The table lists 9 films with (110) faces that contain cobalt with their work function and net spin moment per atom. All values were calculated with PBE in SIESTA 5.4.2. Structural relaxation was done first, with PBEsol, not with the method used for the values here.

```
crystal        crystal structure   film  work function (eV)  net moment per atom (μB)
FeCo(110)              CsCl type  9.9 Å               4.652                     2.227
Mn2CoNi(110)              P4/mmm  8.1 Å               4.416                     2.079
Fe2CoPt(110)                Pmmm  8.5 Å               4.699                     1.957
CoPt(110)                 P4/mmm  3.8 Å               4.993                     1.243
Co2NiPd(110)                Pmmm  6.2 Å               4.880                     1.205
CoNiPdPt(110)               P4mm  7.5 Å               4.736                     0.837
AlCo2Pt(110)                Pmmm  4.3 Å               4.734                     0.837
MnAl2Co(110)              P4/mmm  5.9 Å               4.510                     0.832
CoNiSi2(110)                Pmm2  6.5 Å               4.684                     0.000
```

The work function ranges from 4.416 eV for Mn2CoNi(110) to 4.993 eV for CoPt(110). These crystals show no clear relation between work function and net spin moment per atom.

The mean work function is 4.790 eV for the 4 crystals that contain platinum, and 4.628 eV for the rest. Fe2CoPt(110) and CoNiSi2(110) have almost the same work function: 4.699 eV and 4.684 eV. Their net spin moment per atom differs clearly, 1.957 μB against 0.000 μB.